**Crystals of space group P6_3/mmc that contain boron: formation energy, density and lattice parameter a**

I ran PET-OMat-S calculations in UPET for 9 crystals of space group P6_3/mmc that contain boron. The table gives their formation energy, density and lattice parameter a.

```
crystal	formation energy (eV/atom)	density (g/cm³)	a (Å)
LiB	-0.16	1.356	4.020
ScBC	-0.63	4.166	2.916
Ti2SnB	-0.52	5.785	3.266
Nb2BP	-0.80	6.597	3.347
Ag2B3	0.83	6.965	2.969
Ru2B3	-0.30	8.239	2.912
Rh5B4	-0.35	9.421	3.342
ReB2	-0.42	12.549	2.912
Ir5B4	-0.17	16.384	3.526
```

Sorting by formation energy doesn't bring the lattice parameter a into any clear order.